## Computed densities of states near the Fermi level of crystals that contain strontium

For 10 crystals that contain strontium, the densities of states near the Fermi level were computed with revPBE in GPAW. The table shows them. The geometries come from a prior relaxation with PBE. The mean atomic mass in the table is not a calculated result. It follows from the formula.

| crystal | DOS within 0.2 eV of the Fermi level (states/eV per atom) | mean atomic mass (u) |
|---|---|---|
| SrMg (CsCl type) | 0.92 | 56.0 |
| Sr2LuIn (Heusler) | 0.55 | 116.3 |
| Sr2TiNbO6 (I4/m) | 0.22 | 41.2 |
| Sr2TaBiO6 (P4/mmm) | 0.09 | 66.1 |
| Sr2MoO4 (I4/mmm) | 0.36 | 47.9 |
| Sr2HfFeO6 (Fm-3m) | 0.38 | 50.6 |
| SrHfH6 (R-3m) | 0.06 | 34.0 |
| Sr2CrO4 (I4/mmm) | 0.40 | 41.6 |
| Sr2VO4 (I4/mmm) | 0.33 | 41.5 |
| Sr2LaIn (Heusler) | 1.57 | 107.2 |

There is a tendency for the density of states near the Fermi level to be higher in crystals whose mean atomic mass is higher. Not every pair follows the tendency. Sr2TaBiO6 has a higher mean atomic mass than Sr2CrO4 (66.1 u against 41.6 u), yet its density of states near the Fermi level of 0.09 states/eV per atom is lower than the 0.40 states/eV per atom of Sr2CrO4. The density of states near the Fermi level ranges from 0.06 states/eV per atom for SrHfH6 to 1.57 states/eV per atom for Sr2LaIn.